# Table of formation energy, lattice parameter a and density for crystals of space group P-4m2 that contain tellurium

Listed below are 9 crystals of space group P-4m2 that contain tellurium with their formation energy, lattice parameter a and density. These are calculated values, obtained with PET-OMat-S+D3(BJ) in UPET 0.3.1.

```
crystal,formation energy (eV/atom),a (Å),density (g/cm³)
Hg2TeSe,-0.11,4.509,7.809
Hg4TeS3,-0.15,4.311,7.577
HgZnTe2,-0.22,4.451,6.868
InCuTe2,-0.08,4.291,6.751
HgCdTe2,-0.21,4.631,6.746
HgPbTe2,-0.06,4.771,6.689
Zn2TeSe,-0.50,4.164,5.516
Cd4TeS3,-0.58,4.275,5.107
Zn4TeS3,-0.71,3.942,4.691
```

In the table, HgPbTe2 has the highest formation energy and Zn4TeS3 the lowest formation energy, with values of −0.06 eV/atom and −0.71 eV/atom respectively. Crystals with a larger lattice parameter a tend, on the whole, to have a higher formation energy as well. An exception can be seen in HgCdTe2, whose lattice parameter a (4.631 Å) is larger than that of InCuTe2 (4.291 Å), while its formation energy (−0.21 eV/atom) is lower than that of InCuTe2 (−0.08 eV/atom). For Zn4TeS3 −0.71 eV/atom, Cd4TeS3 −0.58 eV/atom, Hg4TeS3 −0.15 eV/atom, in which one element is replaced by the next one down its group, the formation energy rises each time. Of the crystals in the table, 5 contain mercury. Their mean formation energy is −0.15 eV/atom, while that of the others is −0.47 eV/atom. For InCuTe2 and Cd4TeS3, the lattice parameter a hardly differs (4.291 Å against 4.275 Å), while the formation energy differs clearly (−0.08 eV/atom against −0.58 eV/atom).